Crystals that contain aluminium: formation energy, degree of spin polarisation near the Fermi level, maximum atomic spin moment and mean nearest-neighbour distance

Below you'll find formation energy, degree of spin polarisation near the Fermi level, maximum atomic spin moment and mean nearest-neighbour distance for 7 crystals that contain aluminium. These are calculated values. I used the unnamed code with PBE.

| crystal | structure | formation energy (eV/atom) | degree of spin polarisation (%) | max. spin moment of an atom (μB) | mean nearest-neighbour distance (Å) |
|---|---|---|---|---|---|
| LaTiAl2O6 | R32 | -2.90 | 100 | 0.7 | 1.968 |
| AlRuBi2O6 | I4/m | -1.38 | 88 | 0.6 | 2.039 |
| MnAl2Co | P4/mmm | -0.43 | 6 | 2.2 | 2.497 |
| MnAl2Ni | P4/mmm | -0.47 | 22 | 2.2 | 2.526 |
| Mn2AlSb | P2_1 | -0.01 | 42 | 2.3 | 2.535 |
| TiNbAl2Co4 | R-3m | -0.52 | 93 | 0.9 | 2.536 |
| TiAl2GaSb4 | P-4m2 | -0.04 | 99 | 0.8 | 2.702 |

Crystals with a higher formation energy mostly have a larger maximum atomic spin moment as well. It's a tendency, not a rule. It doesn't hold for every pair. TiAl2GaSb4 has a formation energy of -0.04 eV/atom and MnAl2Ni one of -0.47 eV/atom. Still, the maximum atomic spin moment of TiAl2GaSb4 (0.8 μB) is smaller than that of MnAl2Ni (2.2 μB). Of all these crystals, Mn2AlSb has the highest formation energy and LaTiAl2O6 the lowest. The values are -0.01 eV/atom and -2.90 eV/atom. The mean formation energy is -0.30 eV/atom for the 3 crystals that contain manganese. For all others it is -1.21 eV/atom.

The calculations say nothing about whether each crystal can be made. Some of them exist only on paper.